**Crystals that contain titanium and their calculated density and minimum direct gap**

Listed in this table are 6 crystals that contain titanium, together with their density and minimum direct gap. All values were calculated with r2SCAN-L using VASP.

```
crystal,density (g/cm³),minimum direct gap (eV)
TiGaAu (half-Heusler),9.3,1.0
HfTi2SiC4 (P3m1),5.6,1.0
Ti2SiGeO8 (I-4m2),4.4,2.8
TiSi3O8 (Cmmm),4.2,1.9
MgTiN2 (P3m1),3.8,1.9
CaTiF6 (Fm-3m),2.4,4.8
```

Of the crystals in the table, TiGaAu has the highest density, at 9.3 g/cm³, and CaTiF6 the lowest, at 2.4 g/cm³. Taken as a whole, the table shows a smaller minimum direct gap for crystals whose density is higher. An exception is found in Ti2SiGeO8 and MgTiN2. The density of Ti2SiGeO8 is higher (4.4 g/cm³ against 3.8 g/cm³), but its minimum direct gap, at 2.8 eV, is larger than that of MgTiN2, at 1.9 eV.